# Calculated outward shift of the neighbours and maximum shift of a host atom for point defects in crystals that contain antimony

The following data cover 7 point defects in crystals that contain antimony. For each, the table gives the outward shift of the neighbours and maximum shift of a host atom, calculated with PET-OMat-S+D3(BJ) in UPET.

```
crystal,crystal structure,defect,mean outward shift of neighbours (Å),max. shift of a host atom (Å)
Al4Sb3As,P-43m,"As-on-Sb antisite, cell of 32 atoms",-0.2,0.151
NbSbO5,Cc,"O vacancy (next to 1 Nb and 1 Sb), cell of 27 atoms",0.0,0.360
Bi2Sb2Te5Se,R3m,"Bi-on-Sb antisite (next to 6 Te), cell of 30 atoms",0.1,0.082
SbSeI,Pnma,"Se-on-I antisite, cell of 24 atoms",-0.3,0.282
AlIn2SbP2,P3m1,"Sb-on-P antisite (site 4 of 4), cell of 36 atoms",0.2,0.217
BiSb5Te6Se3,Cm,"Te-on-Sb antisite (site 2 of 5), cell of 30 atoms",0.0,0.131
Sb4Te3Se2S,–,"Te-on-Se antisite (6-fold site), sheet, cell of 20 atoms",0.1,0.173
```

For these crystals the maximum shift of a host atom and the outward shift of the neighbours appear unrelated, at least in any way that is clear from the table. Of the crystals listed, the Sb-on-P antisite in AlIn2SbP2 has the largest outward shift of the neighbours, at 0.2 Å, and the Se-on-I antisite in SbSeI has the smallest outward shift of the neighbours, at -0.3 Å.